The table below lists maximum zone-centre phonon frequency without LO shift and band gap for 6 crystals of space group Fm-3m that contain oxygen, all calculated with optB88-vdW in SIESTA.

\begin{tabular}{lrr}
\hline
crystal & max. phonon at Γ, no LO shift (cm⁻¹) & band gap (eV) \\
\hline
BaSrHf2O6 & 832 & 3.6 \\
BaSrZr2O6 & 812 & 3.2 \\
Sr2ScNbO6 & 840 & 2.7 \\
NbAlPb2O6 & 786 & 2.6 \\
Ba2ZrPbO6 & 733 & 1.7 \\
Ba2TiPbO6 & 702 & 1.0 \\
\hline
\end{tabular}

Of all crystals in the table, BaSrHf2O6 has the largest band gap (3.6 eV) and Ba2TiPbO6 the smallest band gap (1.0 eV). Roughly speaking, band gap follows maximum zone-centre phonon frequency without LO shift: a higher maximum zone-centre phonon frequency without LO shift mostly goes with a larger band gap. Sr2ScNbO6 and BaSrHf2O6 don't fit this. The maximum zone-centre phonon frequency without LO shift of Sr2ScNbO6 is higher (840 cm⁻¹ vs. 832 cm⁻¹), but its band gap of 2.7 eV is smaller than the 3.6 eV of BaSrHf2O6.